For 9 crystals that contain copper I have computed the maximum zone-centre phonon frequency without LO shift, bulk modulus and density with HSE06, using the unnamed plane-wave code. The results are collected in the table below.

```json
[
  {"crystal": "Al2CuIr", "structure": "Heusler", "max. phonon at Γ, no LO shift (cm⁻¹)": 317.54, "bulk modulus (GPa)": 183, "density (g/cm³)": 9.6},
  {"crystal": "Zr3Al3NiCu2", "structure": "P-62m", "max. phonon at Γ, no LO shift (cm⁻¹)": 350.10, "bulk modulus (GPa)": 133, "density (g/cm³)": 6.1},
  {"crystal": "CoCu3", "structure": "Cu3Au type", "max. phonon at Γ, no LO shift (cm⁻¹)": 242.02, "bulk modulus (GPa)": 128, "density (g/cm³)": 8.5},
  {"crystal": "MgCu2SiSe2S2", "structure": "Fmm2", "max. phonon at Γ, no LO shift (cm⁻¹)": 482.46, "bulk modulus (GPa)": 67, "density (g/cm³)": 4.1},
  {"crystal": "NiCuPdSn", "structure": "Pmmm", "max. phonon at Γ, no LO shift (cm⁻¹)": 224.31, "bulk modulus (GPa)": 152, "density (g/cm³)": 10.1},
  {"crystal": "Al3NiCu2", "structure": "P4/mmm", "max. phonon at Γ, no LO shift (cm⁻¹)": 365.55, "bulk modulus (GPa)": 137, "density (g/cm³)": 5.8},
  {"crystal": "Zr3Al3Cu2Rh", "structure": "P-62m", "max. phonon at Γ, no LO shift (cm⁻¹)": 356.65, "bulk modulus (GPa)": 136, "density (g/cm³)": 6.4},
  {"crystal": "TiCu3", "structure": "Fm-3m", "max. phonon at Γ, no LO shift (cm⁻¹)": 267.13, "bulk modulus (GPa)": 140, "density (g/cm³)": 7.7},
  {"crystal": "La2CdCu", "structure": "P4/mmm", "max. phonon at Γ, no LO shift (cm⁻¹)": 109.70, "bulk modulus (GPa)": 46, "density (g/cm³)": 6.8}
]
```

Looking down the table, I see that the crystals with a higher density mostly show a lower maximum zone-centre phonon frequency without LO shift. Consider Al2CuIr and La2CdCu. The density is 9.6 g/cm³ for Al2CuIr and 6.8 g/cm³ for La2CdCu, so Al2CuIr has the higher density. Its maximum zone-centre phonon frequency without LO shift, however, is higher: 317.54 cm⁻¹, as against 109.70 cm⁻¹. Of the crystals in the table, NiCuPdSn has the highest density, 10.1 g/cm³, and MgCu2SiSe2S2 the lowest, 4.1 g/cm³.